Below you will find distance to the site's neighbours and change in volume per atom of 13 point defects in crystals that contain silicon. The numbers come from SCAN calculations run in VASP.

\begin{tabular}{lrrrr}
\hline
crystal & crystal structure & defect & mean distance to neighbours (Å) & change in volume (\%) \\
\hline
IrSi & P2\_13 & Al-doped, cell of 32 atoms & 2.7152 & 1.56 \\
Si5Sn & P3m1 & 20\% Ga & 2.4363 & 2.49 \\
Si4Ge7Sn3 & R3m & 4.76\% C & 2.1643 & -2.92 \\
SiGe & R3m & Bi-doped, cell of 42 atoms & 2.6796 & 1.61 \\
Si3GeSn4 & Pmm2 & 16.7\% As & 2.6117 & 1.51 \\
CoNi3Si8 & Pm-3m & 12.5\% Al & 2.3632 & 1.08 \\
Zr4Co7Si6 & Im-3m & Pt-doped, cell of 34 atoms & 2.5630 & 1.02 \\
CaSi2 & R-3m & 25\% Sc & 2.8327 & -4.99 \\
SiC & P3m1 & 20\% B & 2.0057 & 4.23 \\
Si3N4 & I-43d & S-doped, cell of 28 atoms & 2.1102 & 4.71 \\
Cr3Si & Pm-3n & 16.7\% Nb & 2.6808 & 7.99 \\
SiGe2SnO8 & Imm2 & 16.7\% B & 1.9019 & 0.69 \\
Mg2Si & antifluorite & P-doped, cell of 24 atoms & 2.7717 & -0.96 \\
\hline
\end{tabular}

The change in volume per atom is largest for Cr3Si with 16.7% Nb, at 7.99 %, and smallest for CaSi2 with 25% Sc, at -4.99 %. Knowing the change in volume per atom of a crystal here tells you little about its distance to the site's neighbours.